### Computed Grüneisen parameter, elastic constant C11 and mean nearest-neighbour distance of crystals of space group P-43m

We calculate the Grüneisen parameter, elastic constant C11 and mean nearest-neighbour distance of 15 crystals of space group P-43m with PET-OMAD-S in UPET and collect the values in the table below. The mean atomic mass is not a result of the calculations but follows from the formula.

| crystal | mean atomic mass (u) | Grüneisen parameter at 300 K | C11 (GPa) | mean nearest-neighbour distance (Å) |
|---|---|---|---|---|
| InB3P4 | 33.89 | 0.5 | 202 | 2.09 |
| Ga4AsN3 | 49.48 | 0.7 | 194 | 2.05 |
| Ga4As3N | 64.71 | 0.7 | 124 | 2.20 |
| SiGe7 | 67.06 | 0.6 | 106 | 2.43 |
| Ga4As3P | 66.83 | 0.7 | 102 | 2.40 |
| NbCu3S4 | 51.47 | 0.8 | 97 | 2.32 |
| Ga3InAs4 | 77.96 | 0.7 | 88 | 2.49 |
| Al4Sb3P | 63.02 | 0.5 | 84 | 2.51 |
| Ga4Sb3P | 84.39 | 0.7 | 81 | 2.50 |
| NbCu3Se4 | 74.93 | 0.6 | 77 | 2.43 |
| In4BiP3 | 95.15 | 0.7 | 74 | 2.61 |
| In3BSb4 | 105.29 | 0.8 | 73 | 2.51 |
| In4Sb3P | 106.94 | 0.7 | 64 | 2.68 |
| SiSn7 | 107.38 | 0.6 | 60 | 2.70 |
| TaCu3Te4 | 110.25 | 0.8 | 57 | 2.59 |

In most pairs of crystals, the one with the higher mean atomic mass has the lower elastic constant C11. SiGe7 breaks the pattern relative to Al4Sb3P. Its mean atomic mass is higher (67.06 u against 63.02 u), and still its elastic constant C11 is higher (106 GPa against 84 GPa). TaCu3Te4 shows the lowest elastic constant C11, 57 GPa, and InB3P4 the highest, 202 GPa.